# The maximum zone-centre phonon frequency without LO shift, formation energy, volume per atom and density of crystals of space group P6_3/mmc that contain aluminium

Here we collect calculated values of the maximum zone-centre phonon frequency without LO shift, formation energy, volume per atom and density for 7 crystals of space group P6_3/mmc that contain aluminium. Every value comes from r2SCAN calculations run in VASP.

```
crystal   max. phonon at Γ, no LO shift (cm⁻¹)  formation energy (eV/atom)  volume per atom (Å³)  density (g/cm³)
ScAl3C3                                    837                     -0.5552                  11.6              3.3
AlC                                        668                      0.3265                  11.3              2.9
SrAl2P2                                    443                     -0.8577                  22.8              3.0
SrAl2As2                                   423                     -0.8238                  24.8              3.9
SrAl2Bi2                                   390                     -0.3744                  32.2              5.8
Ti3Al                                      319                     -0.3091                  16.6              4.3
SrAlSn                                     291                     -0.5316                  28.8              4.5
```

For the maximum zone-centre phonon frequency without LO shift, the extremes are ScAl3C3 (837 cm⁻¹) and SrAlSn (291 cm⁻¹), the former being the highest and the latter the lowest. The maximum zone-centre phonon frequency without LO shift and the density tend to move in opposite directions: a higher maximum zone-centre phonon frequency without LO shift mostly goes with a lower density. Compare ScAl3C3 with AlC. The maximum zone-centre phonon frequency without LO shift is 837 cm⁻¹ for ScAl3C3 and 668 cm⁻¹ for AlC, so ScAl3C3 has the higher maximum zone-centre phonon frequency without LO shift, but its density is higher: 3.3 g/cm³ against 2.9 g/cm³.